We calculated the density of states near the Fermi level and distance to the site's neighbours of 11 point defects in crystals that contain tungsten with r2SCAN, using VASP, and the results are collected in the table.

```
crystal   crystal structure                     defect  DOS within 0.4 eV of the Fermi level (states/eV per atom)  mean distance to neighbours (Å)
Ti3Ir2W3               Pmm2                   16.7% Ta                                                       0.65                           2.9187
AlWMo2              Heusler                   12.5% Hg                                                       0.79                           2.7839
W                       bcc                   12.5% Nb                                                       0.39                           2.7595
W4Si5Ge3               Amm2                      5% Al                                                       0.18                           2.6643
HfNbWC3                P3m1                     3.7% N                                                       0.33                           2.3264
W3Mo5N8               P-6m2                    4.17% P                                                       0.39                           2.3130
Ta3VW2N6               Pmm2                    8.33% O                                                       0.39                           2.2477
Ti3WC4                 R-3m                      25% B                                                       0.35                           2.2399
NbWCN                  Pmma                   12.5% Mo                                                       0.23                           2.2179
HfWN                   P31m                    16.7% C                                                       0.28                           2.1748
ReW3O12              P4/mmm  H-doped, cell of 32 atoms                                                       0.15                           1.9211
```

The density of states near the Fermi level spans from 0.15 states/eV per atom for H-doped ReW3O12 up to 0.79 states/eV per atom for AlWMo2 with 12.5% Hg. The distance to the site's neighbours and the density of states near the Fermi level tend to move together. A larger distance to the site's neighbours usually comes with a higher density of states near the Fermi level, but not in every case. The tendency does not always hold. For W4Si5Ge3 with 5% Al the distance to the site's neighbours is 2.6643 Å, for Ti3WC4 with 25% B it is 2.2399 Å. The density of states near the Fermi level of W4Si5Ge3 with 5% Al is 0.18 states/eV per atom, which is lower than the 0.35 states/eV per atom of Ti3WC4 with 25% B. With distances to the site's neighbours of 2.7839 Å and 2.7595 Å, AlWMo2 with 12.5% Hg and W with 12.5% Nb are nearly level, whereas their densities of states near the Fermi level of 0.79 states/eV per atom and 0.39 states/eV per atom are not.